**Crystals of space group Pm that contain nitrogen: computed band gaps**

For 20 crystals of space group Pm that contain nitrogen, the band gaps were obtained from LAK calculations carried out in VASP, and the results are compiled below. Prior to these calculations, all structures were relaxed with PBE. The values of the mean atomic mass are derived from the composition alone and are not results of the calculations.

```
crystal      band gap (eV)  mean atomic mass (u)
ScAl2BN4             3.860                 20.72
Si5GeN8              4.861                 23.22
ZrSi5N8              3.279                 24.55
GaAl3N4              4.370                 25.84
Si5GeP4N4            0.000                 28.07
ScAl2GaN4            3.721                 28.08
Sc2AlGaN4            3.422                 30.33
GeSn2C3N8            1.103                 32.72
SiGeSn2C2N8          1.432                 33.87
Si2Ge3SnN8           2.772                 36.06
Si3GeSn2N8           2.546                 36.17
HfSi3GeSnN8          2.699                 40.44
Y4AlGa3N8            1.545                 43.99
V3Sb3N8              0.915                 45.01
Al4SbAs2N            0.000                 49.19
GeSn2N4              0.846                 52.30
ZrHf3Ti2N6           0.000                 67.21
Ga4SbAs2N            0.000                 70.56
Hf5GeN8              1.876                 76.94
In4SbAs2N            0.000                 93.11
```

A larger band gap is generally accompanied by a lower mean atomic mass, although the trend is not strict. This tendency is not followed by Hf5GeN8 and Si5GeP4N4. Although the band gap of Hf5GeN8 is larger (1.876 eV against 0.000 eV), its mean atomic mass of 76.94 u is higher than the 28.07 u of Si5GeP4N4. Averaged over the 3 crystals that contain arsenic, the band gap amounts to 0.000 eV. The average over the rest of the table is 2.309 eV.